The data cover 7 crystals of space group P3m1 that contain phosphorus. For each one the table gives the formation energy, volume per atom and maximum zone-centre phonon frequency without LO shift. We calculated them with PET-MAD-S 1.6, using UPET 0.3.1.

| crystal | formation energy (eV/atom) | volume per atom (Å³) | max. phonon at Γ, no LO shift (cm⁻¹) |
|---|---|---|---|
| Ga2SbP | -0.2790 | 24.447 | 342 |
| CaZn2SbP | -0.6649 | 22.089 | 251 |
| TaNbP2 | -0.1864 | 19.589 | 444 |
| Ga3P2N | -0.3382 | 17.152 | 590 |
| InB2P3 | -0.0894 | 16.076 | 808 |
| AlBP2 | -0.2794 | 15.945 | 697 |
| AlB2AsP2 | -0.2534 | 15.098 | 746 |

Among these crystals, the volume per atom of Ga2SbP is largest, at 24.447 Å³. The volume per atom of AlB2AsP2 is smallest, at 15.098 Å³. In most cases, the maximum zone-centre phonon frequency without LO shift is lower where the volume per atom is larger. This is a tendency, not a rule. Ga2SbP is an exception. Its volume per atom is larger than that of CaZn2SbP (24.447 Å³ against 22.089 Å³). Yet its maximum zone-centre phonon frequency without LO shift is higher: 342 cm⁻¹ against 251 cm⁻¹. For the 3 crystals that contain boron, the volume per atom averages 15.706 Å³. For the remaining crystals it averages 20.819 Å³.